## Data set on crystals of two elements: density, entropy at 298 K and Debye temperature

Listed below are 20 crystals of two elements and their density, entropy at 298 K and Debye temperature, each computed in VASP 6.6.1 with PBEsol.

```json
[
  {"crystal": "TiO", "structure": "NiAs type", "density (g/cm³)": 5.671, "entropy at 298 K (J/(K·mol of atoms))": 16.4, "elastic Debye temperature (K)": 873.80},
  {"crystal": "NiH", "structure": "rock salt", "density (g/cm³)": 8.020, "entropy at 298 K (J/(K·mol of atoms))": 16.6, "elastic Debye temperature (K)": 568.99},
  {"crystal": "Si7Ge", "structure": "Amm2", "density (g/cm³)": 2.746, "entropy at 298 K (J/(K·mol of atoms))": 21.1, "elastic Debye temperature (K)": 567.06},
  {"crystal": "TiS", "structure": "NiAs type", "density (g/cm³)": 4.645, "entropy at 298 K (J/(K·mol of atoms))": 21.4, "elastic Debye temperature (K)": 644.15},
  {"crystal": "V2Al", "structure": "I4/mmm", "density (g/cm³)": 5.158, "entropy at 298 K (J/(K·mol of atoms))": 24.3, "elastic Debye temperature (K)": 597.86},
  {"crystal": "HfBe", "structure": "CsCl type", "density (g/cm³)": 10.543, "entropy at 298 K (J/(K·mol of atoms))": 26.4, "elastic Debye temperature (K)": 355.89},
  {"crystal": "CrW", "structure": "CsCl type", "density (g/cm³)": 14.568, "entropy at 298 K (J/(K·mol of atoms))": 27.4, "elastic Debye temperature (K)": 429.82},
  {"crystal": "PdS", "structure": "P4_2/mmc", "density (g/cm³)": 6.256, "entropy at 298 K (J/(K·mol of atoms))": 27.9, "elastic Debye temperature (K)": 229.86},
  {"crystal": "Ge5C", "structure": "I-4m2", "density (g/cm³)": 5.530, "entropy at 298 K (J/(K·mol of atoms))": 28.6, "elastic Debye temperature (K)": 388.57},
  {"crystal": "MoGe2", "structure": "I4/mmm", "density (g/cm³)": 8.987, "entropy at 298 K (J/(K·mol of atoms))": 29.1, "elastic Debye temperature (K)": 530.28},
  {"crystal": "Li3In2", "structure": "R-3m", "density (g/cm³)": 4.521, "entropy at 298 K (J/(K·mol of atoms))": 32.0, "elastic Debye temperature (K)": 288.01},
  {"crystal": "Ge5Sn", "structure": "I-4m2", "density (g/cm³)": 5.399, "entropy at 298 K (J/(K·mol of atoms))": 35.2, "elastic Debye temperature (K)": 303.41},
  {"crystal": "HfNi2", "structure": "cubic Laves", "density (g/cm³)": 12.365, "entropy at 298 K (J/(K·mol of atoms))": 35.8, "elastic Debye temperature (K)": 380.24},
  {"crystal": "PdPt3", "structure": "Cu3Au type", "density (g/cm³)": 19.319, "entropy at 298 K (J/(K·mol of atoms))": 39.1, "elastic Debye temperature (K)": 263.68},
  {"crystal": "SrRh2", "structure": "cubic Laves", "density (g/cm³)": 8.787, "entropy at 298 K (J/(K·mol of atoms))": 40.5, "elastic Debye temperature (K)": 285.82},
  {"crystal": "CaSn", "structure": "Cmcm", "density (g/cm³)": 4.491, "entropy at 298 K (J/(K·mol of atoms))": 40.8, "elastic Debye temperature (K)": 248.65},
  {"crystal": "SrGa2", "structure": "P6/mmm", "density (g/cm³)": 5.028, "entropy at 298 K (J/(K·mol of atoms))": 41.0, "elastic Debye temperature (K)": 293.89},
  {"crystal": "NaAg2", "structure": "cubic Laves", "density (g/cm³)": 6.562, "entropy at 298 K (J/(K·mol of atoms))": 41.7, "elastic Debye temperature (K)": 252.94},
  {"crystal": "YIn", "structure": "CsCl type", "density (g/cm³)": 6.656, "entropy at 298 K (J/(K·mol of atoms))": 44.0, "elastic Debye temperature (K)": 218.24},
  {"crystal": "K2Te", "structure": "antifluorite", "density (g/cm³)": 2.573, "entropy at 298 K (J/(K·mol of atoms))": 48.2, "elastic Debye temperature (K)": 154.85}
]
```

- When the crystals are compared in pairs, the one with the higher Debye temperature usually has the lower entropy at 298 K.
- Compare SrGa2 and PdS: the Debye temperature is higher for SrGa2 (293.89 K against 229.86 K), whereas the entropy at 298 K of SrGa2 is higher (41.0 J/(K·mol of atoms) against 27.9 J/(K·mol of atoms)). This does not follow the tendency.
- The lowest entropy at 298 K was calculated for TiO, 16.4 J/(K·mol of atoms), whereas K2Te reaches the highest entropy at 298 K in the set, 48.2 J/(K·mol of atoms).